# Table of density, bulk modulus and volume per atom for crystals that contain germanium

This table contains 9 crystals that contain germanium. Their density, bulk modulus and volume per atom were computed with rev-vdW-DF2 in CP2K.

| crystal | structure | density (g/cm³) | bulk modulus (GPa) | volume per atom (Å³) |
|---|---|---|---|---|
| SiGe | R-3m | 3.80 | 73.2 | 22.027 |
| Ge3C | R3m | 5.27 | 80.0 | 18.107 |
| Ge2Sn2TeSe3 | Pm | 5.50 | 26.4 | 28.191 |
| CaGeO3 | cubic perovskite | 4.90 | 163.7 | 10.885 |
| Si2GeSn | P-4m2 | 4.10 | 61.4 | 25.044 |
| Si3Ge5Pb2 | I-4m2 | 5.46 | 51.8 | 26.220 |
| GeSb2Se4 | R3m | 5.64 | 38.5 | 26.567 |
| GeS | R3m | 4.12 | 43.8 | 21.105 |
| GeTe | Pnma | 5.81 | 28.6 | 28.594 |

In most cases, the volume per atom is smaller where the bulk modulus is higher. An exception is formed by Si2GeSn and GeS: Si2GeSn has the higher bulk modulus (61.4 GPa against 43.8 GPa), yet its volume per atom is larger (25.044 Å³ against 21.105 Å³).